The table below lists the density of states near the Fermi level and work function of 6 films that contain palladium. All values were calculated with vdW-DF in SIESTA 5.4.2. Keep in mind that the structures were first relaxed with PBEsol, and only then were the values calculated with another method.

```
crystal        crystal structure    film  DOS within 0.2 eV of the Fermi level (states/eV per atom)  work function (eV)
Ni2Pd(001)                  C2/c   8.4 Å                                                      1.645               4.996
Fe3Pd(111)            Cu3Au type   4.2 Å                                                      1.169               4.605
Co2Pd(100)                  Immm   5.2 Å                                                      1.102               4.204
Fe2PdPt(110)                Pmmm   4.3 Å                                                      0.827               4.854
CaPd2As2(100)             I4/mmm   6.4 Å                                                      0.395               3.908
PdSi(001)                   Pmmn  20.0 Å                                                      0.205               3.951
```

The highest density of states near the Fermi level belongs to Ni2Pd(001) (1.645 states/eV per atom), and the lowest to PdSi(001) (0.205 states/eV per atom). As a general tendency, the work function is larger where the density of states near the Fermi level is higher. Fe3Pd(111) and Fe2PdPt(110) go against this. With 1.169 states/eV per atom, Fe3Pd(111) has the higher density of states near the Fermi level (for Fe2PdPt(110) it is 0.827 states/eV per atom), but the work function of Fe3Pd(111), 4.605 eV, is smaller than that of Fe2PdPt(110), 4.854 eV.